This table contains calculated values of density, density of states near the Fermi level and mean nearest-neighbour distance for 9 crystals that contain titanium. The calculations used PBEsol and were carried out in GPAW 26.7.0. Unlike the other quantities, the mean atomic mass requires no calculation of the crystal. It is fixed by the formula.

```json
[
  {"crystal": "TiAlN2", "structure": "P3m1", "density (g/cm³)": 3.79, "DOS within 0.2 eV of the Fermi level (states/eV per atom)": 0.216, "mean nearest-neighbour distance (Å)": 1.93, "mean atomic mass (u)": 25.7},
  {"crystal": "LaTi2RuO6", "structure": "Cm", "density (g/cm³)": 6.08, "DOS within 0.2 eV of the Fermi level (states/eV per atom)": 0.238, "mean nearest-neighbour distance (Å)": 2.00, "mean atomic mass (u)": 43.2},
  {"crystal": "TiWSi4", "structure": "F222", "density (g/cm³)": 7.01, "DOS within 0.2 eV of the Fermi level (states/eV per atom)": 0.334, "mean nearest-neighbour distance (Å)": 2.51, "mean atomic mass (u)": 57.3},
  {"crystal": "TiNiSiGe", "structure": "Pmn2_1", "density (g/cm³)": 6.38, "DOS within 0.2 eV of the Fermi level (states/eV per atom)": 0.335, "mean nearest-neighbour distance (Å)": 2.42, "mean atomic mass (u)": 51.8},
  {"crystal": "Hf2TiN3", "structure": "P-3m1", "density (g/cm³)": 11.47, "DOS within 0.2 eV of the Fermi level (states/eV per atom)": 0.336, "mean nearest-neighbour distance (Å)": 2.20, "mean atomic mass (u)": 74.5},
  {"crystal": "TiRuSi4", "structure": "R-3m", "density (g/cm³)": 4.71, "DOS within 0.2 eV of the Fermi level (states/eV per atom)": 0.382, "mean nearest-neighbour distance (Å)": 2.47, "mean atomic mass (u)": 43.5},
  {"crystal": "TiVIrMo", "structure": "F-43m", "density (g/cm³)": 11.33, "DOS within 0.2 eV of the Fermi level (states/eV per atom)": 0.391, "mean nearest-neighbour distance (Å)": 2.64, "mean atomic mass (u)": 96.7},
  {"crystal": "TiMnGa2", "structure": "Pmmm", "density (g/cm³)": 7.12, "DOS within 0.2 eV of the Fermi level (states/eV per atom)": 0.715, "mean nearest-neighbour distance (Å)": 2.65, "mean atomic mass (u)": 60.6},
  {"crystal": "TiNb2NiCu6", "structure": "P4mm", "density (g/cm³)": 8.58, "DOS within 0.2 eV of the Fermi level (states/eV per atom)": 0.812, "mean nearest-neighbour distance (Å)": 2.50, "mean atomic mass (u)": 67.4}
]
```

The largest mean nearest-neighbour distance in the table belongs to TiMnGa2 (2.65 Å), the smallest to TiAlN2 (1.93 Å). Crystals with a higher density of states near the Fermi level mostly have a larger mean nearest-neighbour distance as well. Hf2TiN3 and TiWSi4 deviate from this tendency. Hf2TiN3 has the higher density of states near the Fermi level of the two (0.336 states/eV per atom against 0.334 states/eV per atom), yet its mean nearest-neighbour distance is smaller than that of TiWSi4 (2.20 Å against 2.51 Å).